The table lists density of states near the Fermi level, density, formation energy and volume per atom for 8 crystals of space group P4/mmm, calculated with r2SCAN+rVV10 in VASP.

```
crystal  DOS within 0.2 eV of the Fermi level (states/eV per atom)  density (g/cm³)  formation energy (eV/atom)  volume per atom (Å³)
NbAu3                                                         0.53             16.4                     -0.1353                  17.3
HfTiC2                                                        0.13              9.2                     -1.0599                  11.4
HfSiN2                                                        0.38              8.9                     -0.7212                  11.0
LaPbBi2                                                       0.60             10.3                     -0.6218                  30.8
BaPbBi2                                                       0.61              9.5                     -0.5491                  33.4
HfTaSi2                                                       0.47              9.7                     -0.3156                  17.8
BiSb                                                          0.51              8.6                      0.0878                  31.8
TaNbSi2                                                       0.58              8.1                     -0.1445                  16.8
```

Of all entries, BaPbBi2 has the largest volume per atom, 33.4 Å³, and HfSiN2 the smallest volume per atom, 11.0 Å³. Crystals with a larger volume per atom mostly have a higher density of states near the Fermi level, with some exceptions. HfTaSi2 and TaNbSi2 go against this: HfTaSi2 has the larger volume per atom (17.8 Å³ against 16.8 Å³) but the lower density of states near the Fermi level (0.47 states/eV per atom against 0.58 states/eV per atom).